**On the work function and surface energy of films that contain germanium**

The work function and surface energy of 10 films that contain germanium were calculated with PBE by means of Quantum ESPRESSO 7.5. The values are reported in the table below.

| crystal | crystal structure | film | work function (eV) | surface energy (J/m²) |
|---|---|---|---|---|
| GeSn(010) | Fmmm | 10.9 Å | 4.171 | 0.4 |
| PdGe(010) | Pnma | 3.6 Å | 4.740 | 0.9 |
| NiRuGe2(010) | Pmn2_1 | 11.3 Å | 4.483 | 2.2 |
| Si4GePb(11-20) | P3m1 | 6.1 Å | 4.486 | 0.7 |
| HfTiSi2Ge2(110) | F222 | 4.4 Å | 4.390 | 1.4 |
| TiNbSi2Ge2(100) | C2 | 8.6 Å | 4.220 | 1.6 |
| Si2Ge3C3(11-20) | P3m1 | 8.2 Å | 4.587 | 0.7 |
| LaAlGe(110) | I4_1md | 6.2 Å | 3.461 | 0.9 |
| HfPtGe2(100) | Pmn2_1 | 7.7 Å | 4.358 | 1.3 |
| CaCo2Ge2(101) | I4/mmm | 7.4 Å | 4.267 | 1.4 |

No clear relation between the work function and the surface energy can be discerned in this table. The values of the surface energy extend from 0.4 J/m², obtained for GeSn(010), up to 2.2 J/m², obtained for NiRuGe2(010). Although GeSn(010) and TiNbSi2Ge2(100) hardly differ in the work function, at 4.171 eV and 4.220 eV, a clear difference is seen in the surface energy, at 0.4 J/m² and 1.6 J/m².